This page gives calculated mean nearest-neighbour distance, surface energy and work function for 9 films with (0001) faces. The calculations were done in the unnamed plane-wave code at the PBE level.

```
crystal       crystal structure    film  mean nearest-neighbour distance (Å)  surface energy (J/m²)  work function (eV)
Al(0001)               P6_3/mmc   7.1 Å                                 2.84                  0.788                 3.8
TiGe(0001)             P6_3/mmc  12.7 Å                                 2.53                  1.221                 4.5
TiCoO3(0001)                R-3  14.0 Å                                 1.90                  0.720                 4.8
Rh2O3(0001)                R-3c   4.7 Å                                 1.95                  1.148                 5.1
Os(0001)                    hcp  13.0 Å                                 2.64                  2.966                 5.3
Ti2O3(0001)                R-3c   4.7 Å                                 1.88                  1.041                 3.3
WSi2(0001)               P6_422   6.6 Å                                 2.53                  1.988                 4.3
Li2AuP(0001)           P6_3/mmc  11.7 Å                                 2.53                  0.394                 1.9
Co3W(0001)             P6_3/mmc   4.1 Å                                 2.39                  2.600                 5.0
```

In terms of work function, Li2AuP(0001) sits at the low end with 1.9 eV and Os(0001) at the high end with 5.3 eV. There is a rough trend that the work function is larger where the surface energy is higher. Ti2O3(0001) and TiCoO3(0001) do not follow this. The surface energy of Ti2O3(0001) is higher (1.041 J/m² versus 0.720 J/m²), but its work function of 3.3 eV is smaller than the 4.8 eV of TiCoO3(0001).